# Calculated energy above the bulk and layer spacing of sheets that contain sulfur

The 16 sheets that contain sulfur in the following table are characterised by their energy above the bulk and layer spacing, each value being the result of a calculation with r2SCAN+D3(BJ) in VASP.

```
crystal,form,energy above the bulk (J/m²),layer spacing (Å)
BiSbS3,2 layers,0.27,9.28
Sn3Se2S4,2 layers,0.29,6.08
HfTeS,2 layers,0.29,6.69
HfSn2SeS5,2 layers,0.30,6.05
HfSnTe2S2,2 layers,0.31,6.55
ZrSnS4,3 layers,0.32,5.92
PtSnS4,2 layers,0.34,5.69
ZrS2,5 layers,0.36,5.84
Hf2TiS6,2 layers,0.37,5.85
VSnSe2S2,2 layers,0.37,5.92
Mo4Se7S,2 layers,0.45,6.49
W4Se7S,2 layers,0.46,6.54
W3MoS8,2 layers,0.47,6.22
WMoSeS3,3 layers,0.48,6.31
W3Se2S4,2 layers,0.49,6.36
Nb2CS2,2 layers,0.51,8.54
```

The energies above the bulk range from 0.27 J/m² for BiSbS3 up to 0.51 J/m² for Nb2CS2. In this table the layer spacing does not follow the energy above the bulk in any evident manner. Averaged over the 4 crystals that contain tungsten, the energy above the bulk comes to 0.47 J/m², compared with 0.35 J/m² for the remainder.